Crystals that contain scandium: calculated formation energy and mean nearest-neighbour distance

Using SevenNet 0.13.0 with SevenNet-0, we computed the formation energy and mean nearest-neighbour distance of 17 crystals that contain scandium, and the table reports the results. The column for the mean atomic mass is derived from the formula rather than from the calculations.

| crystal | structure | formation energy (eV/atom) | mean atomic mass (u) | mean nearest-neighbour distance (Å) |
|---|---|---|---|---|
| ScTaSi2O8 | I-4m2 | −2.9588 | 34.2 | 1.714 |
| ScTa2GaO8 | Cm | −2.7196 | 50.4 | 1.911 |
| Sc3AlO6 | Cm | −3.3463 | 25.8 | 1.979 |
| ScTaN2F2 | P-4m2 | −2.2115 | 48.7 | 2.014 |
| Ca2Sc2O5 | Ima2 | −3.2625 | 27.8 | 2.076 |
| ScTaPb2O6 | Pmm2 | −2.3970 | 73.6 | 2.095 |
| YSc3O6 | R3 | −3.5085 | 32.0 | 2.121 |
| ScIn3O6 | R32 | −2.0760 | 48.5 | 2.131 |
| Sc4AlGaN6 | P4/mmm | −1.4813 | 30.0 | 2.134 |
| ScInCd2O5 | P6_3/mmc | −1.8086 | 51.6 | 2.174 |
| YScO3 | cubic perovskite | −3.1032 | 36.4 | 2.178 |
| ScGaInN3 | P3m1 | −0.5493 | 45.3 | 2.222 |
| Sc3InN4 | C2/m | −1.4208 | 38.2 | 2.253 |
| Sc3InN4 | Pm-3m | −1.4154 | 38.2 | 2.282 |
| YScInN3 | P3m1 | −1.1164 | 48.5 | 2.327 |
| ScZn2Ge2 | I4/mmm | −0.2651 | 64.2 | 2.598 |
| Sc3GaTe5Se | Pm | −1.0795 | 92.2 | 2.788 |

As a rule, though not without exceptions, the crystals with the larger mean nearest-neighbour distances also show the higher formation energies. An example that departs from the trend is YSc3O6. Its mean nearest-neighbour distance of 2.121 Å lies above the 1.911 Å of ScTa2GaO8, yet its formation energy is lower: −3.5085 eV/atom against −2.7196 eV/atom. Of all entries, ScZn2Ge2 shows the highest formation energy and YSc3O6 the lowest, at −0.2651 eV/atom and −3.5085 eV/atom respectively.